### On the mean nearest-neighbour distance and Poisson's ratio of crystals of space group P3m1

For 9 crystals of space group P3m1, the table gives the mean nearest-neighbour distance and Poisson's ratio as calculated with MACE-MPA-0 in MACE 0.3.16. Only the mean atomic mass comes from the formula. It is not an outcome of the calculations.

```json
[
  {"crystal": "Ta3Nb3V2N8", "mean nearest-neighbour distance (Å)": 2.1828, "mean atomic mass (u)": 64.7, "Poisson's ratio": 0.330},
  {"crystal": "ZnCdSeS", "mean nearest-neighbour distance (Å)": 2.4786, "mean atomic mass (u)": 72.2, "Poisson's ratio": 0.334},
  {"crystal": "GeSiC2", "mean nearest-neighbour distance (Å)": 1.9353, "mean atomic mass (u)": 31.2, "Poisson's ratio": 0.209},
  {"crystal": "AlGaInP3", "mean nearest-neighbour distance (Å)": 2.4123, "mean atomic mass (u)": 50.7, "Poisson's ratio": 0.296},
  {"crystal": "Fe2CoPd", "mean nearest-neighbour distance (Å)": 2.5492, "mean atomic mass (u)": 69.3, "Poisson's ratio": 0.379},
  {"crystal": "Al3SbAsP", "mean nearest-neighbour distance (Å)": 2.4566, "mean atomic mass (u)": 51.4, "Poisson's ratio": 0.310},
  {"crystal": "AlGa3SbP3", "mean nearest-neighbour distance (Å)": 2.4227, "mean atomic mass (u)": 56.4, "Poisson's ratio": 0.285},
  {"crystal": "CaZnCdS3", "mean nearest-neighbour distance (Å)": 2.4977, "mean atomic mass (u)": 52.3, "Poisson's ratio": 0.428},
  {"crystal": "YScAlN3", "mean nearest-neighbour distance (Å)": 2.2174, "mean atomic mass (u)": 33.8, "Poisson's ratio": 0.252}
]
```

Of the crystals in the table, CaZnCdS3 has the highest Poisson's ratio, 0.428, and GeSiC2 the lowest Poisson's ratio, 0.209. The mean nearest-neighbour distance and the Poisson's ratio mostly rise together: crystals with a larger mean nearest-neighbour distance usually show a higher Poisson's ratio. Compare AlGa3SbP3 and Ta3Nb3V2N8: the first has the larger mean nearest-neighbour distance, 2.4227 Å against 2.1828 Å, but its Poisson's ratio is lower, 0.285 against 0.330. For ZnCdSeS and CaZnCdS3, the mean nearest-neighbour distance is almost the same (2.4786 Å and 2.4977 Å), while the Poisson's ratio is 0.334 for the first and 0.428 for the second.

The calculations say nothing about whether each of these crystals can be made. Some of them have so far existed only on paper.